# Table of band gap and maximum atomic spin moment for crystals that contain oxygen

Calculations with PBE0 in the unnamed plane-wave code gave the band gap and maximum atomic spin moment shown below for 6 crystals that contain oxygen. Structures: relaxed in advance with PBEsol, not with the method used for these values. The mean atomic mass is given for reference. It comes from the formula, not from the calculations.

| crystal | mean atomic mass (u) | band gap (eV) | max. spin moment of an atom (μB) |
|---|---|---|---|
| Fe2TeSO8F2 (C2) | 31.24 | 4.232 | 4.08 |
| VMn2PO7 (Cm) | 27.62 | 2.051 | 4.00 |
| CrBiO3 (R32) | 61.79 | 2.906 | 2.48 |
| LuCrO3 (Pnma) | 54.99 | 4.982 | 2.42 |
| Na2Cu2TeO6 (C2/m) | 36.06 | 4.583 | 0.74 |
| Li2Cu2TeO6 (C2/m) | 33.14 | 4.713 | 0.73 |

- The maximum atomic spin moment and the band gap tend to move in opposite directions. Where the maximum atomic spin moment is larger, the band gap is mostly smaller.
- Compare Fe2TeSO8F2 and VMn2PO7. The maximum atomic spin moment is 4.08 μB for Fe2TeSO8F2 and 4.00 μB for VMn2PO7, and the band gap is 4.232 eV for Fe2TeSO8F2 and 2.051 eV for VMn2PO7. The crystal with the larger maximum atomic spin moment thus has the larger band gap, against the tendency.
- The band gap is largest for LuCrO3, at 4.982 eV, and smallest for VMn2PO7, at 2.051 eV.
- Mean band gap: 4.509 eV for the 3 crystals that contain tellurium, 3.313 eV for the rest.